Results for crystals of space group P6_3/mmc: mean nearest-neighbour distance and formation energy

Listed below are the mean nearest-neighbour distance and formation energy of 15 crystals of space group P6_3/mmc, each of them calculated at the r2SCAN level with VASP 6.6.1.

| crystal | mean nearest-neighbour distance (Å) | formation energy (eV/atom) |
|---|---|---|
| Na2CO3 | 1.680 | −1.8849 |
| TaB2 | 1.955 | −0.6948 |
| MoN | 2.159 | −0.5338 |
| ZnReN2 | 2.162 | 0.0900 |
| KTaO2 | 2.271 | −2.3128 |
| Ta4AlC3 | 2.277 | −0.6844 |
| CoNiSi | 2.300 | −0.3552 |
| Nb3AlC2 | 2.306 | −0.6883 |
| LaN | 2.479 | −1.5527 |
| CoCu3 | 2.522 | 0.1803 |
| TaGe | 2.544 | 0.3225 |
| NbAs | 2.631 | −0.5303 |
| PbClF | 2.688 | −1.9636 |
| CsVBr3 | 2.885 | −1.7519 |
| PbSe | 2.983 | −0.5632 |

In this table, the mean nearest-neighbour distance and the formation energy do not appear to be related in any clear way. The highest formation energy in the table is found for TaGe, namely 0.3225 eV/atom, and the lowest for KTaO2, namely −2.3128 eV/atom. A close match in mean nearest-neighbour distance does not guarantee a similar formation energy: KTaO2 and Ta4AlC3, with 2.271 Å and 2.277 Å, have a formation energy of −2.3128 eV/atom and −0.6844 eV/atom respectively.